Maximum gap near the Fermi level and maximum atomic spin moment across point defects in crystals that contain chromium

For 7 point defects in crystals that contain chromium we now have maximum gap near the Fermi level and maximum atomic spin moment, calculated at the HSE06 level in VASP 6.6.1. They are all in the table. The structures used here were relaxed with r2SCAN first.

```
crystal	crystal structure	defect	max. gap near the Fermi level (eV)	max. spin moment of an atom (μB)
CrGaO3	R3c	Ga-on-Cr antisite, cell of 40 atoms	4.397	2.900
ZnCr2O4	I4_1/amd	O interstitial, cell of 29 atoms	4.110	2.890
MgCr4CoO8	F-43m	6.25% N	1.963	2.909
CrGeTe3	–	Te-on-Cr antisite, sheet, cell of 30 atoms	0.909	3.388
Cr2CdSe4	spinel	Cd-on-Cr antisite, cell of 28 atoms	0.749	3.181
Cr4AlCuSe8	F-43m	C interstitial, cell of 29 atoms	0.743	3.241
MgMnCr4Se8	F-43m	Cr vacancy, cell of 27 atoms	0.276	4.404
```

The maximum gap near the Fermi level of the Ga-on-Cr antisite in CrGaO3 is largest in the table at 4.397 eV, while that of the Cr vacancy in MgMnCr4Se8 is smallest at 0.276 eV. Roughly speaking, maximum gap near the Fermi level runs against maximum atomic spin moment: a larger maximum atomic spin moment mostly goes with a smaller maximum gap near the Fermi level. The Ga-on-Cr antisite in CrGaO3 and the O interstitial in ZnCr2O4 don't fit this. The maximum atomic spin moment of the Ga-on-Cr antisite in CrGaO3 is larger (2.900 μB vs. 2.890 μB), but its maximum gap near the Fermi level of 4.397 eV is larger than the 4.110 eV of the O interstitial in ZnCr2O4. The 3 crystals that contain oxygen have a mean maximum gap near the Fermi level of 3.490 eV. For the others the mean is 0.669 eV.